Using LDA in VASP, the maximum zone-centre phonon frequency without LO shift and mean nearest-neighbour distance were calculated for 16 crystals that contain silicon, and these values make up the table below.

```
crystal,structure,"max. phonon at Γ, no LO shift (cm⁻¹)",mean nearest-neighbour distance (Å)
Sc3AlSi,Pm-3m,490.69,2.6418
TiNbSi2,Pmmm,406.75,2.5676
TiTaSi2,Cmmm,385.37,2.5409
Pt6SiGe2,P-62m,334.69,2.4643
Si2GeSn,P-4m2,378.88,2.4624
ScVSi2,Pmn2_1,451.29,2.4545
VCo2Si,Heusler,338.14,2.4034
FeSi,CsCl type,332.72,2.3536
Si7Ge,P-43m,501.06,2.3513
Be2Si,antifluorite,466.99,2.2618
Zr5SiN8,I-4,780.91,1.9319
SiC,P6_3mc,918.04,1.8779
ZrSiO4,Cmmm,851.29,1.8410
MgSiO3,R-3,793.35,1.8044
WSiO4,Cmmm,909.24,1.8001
ZrHfSi2O8,I-4m2,1029.62,1.7032
```

The maximum zone-centre phonon frequency without LO shift ranges from 332.72 cm⁻¹ for FeSi, which has the lowest maximum zone-centre phonon frequency without LO shift, up to 1029.62 cm⁻¹ for ZrHfSi2O8, which has the highest maximum zone-centre phonon frequency without LO shift. In most cases, the crystals with a larger mean nearest-neighbour distance are the ones whose maximum zone-centre phonon frequency without LO shift is lower, so the two properties tend to change in opposite directions. An example that breaks the trend is Sc3AlSi, whose mean nearest-neighbour distance of 2.6418 Å is larger than the 2.3536 Å of FeSi, but whose maximum zone-centre phonon frequency without LO shift of 490.69 cm⁻¹ is higher than the 332.72 cm⁻¹ of FeSi. A mean maximum zone-centre phonon frequency without LO shift of 895.88 cm⁻¹ is found for the 4 crystals that contain oxygen, against 482.13 cm⁻¹ for all the others.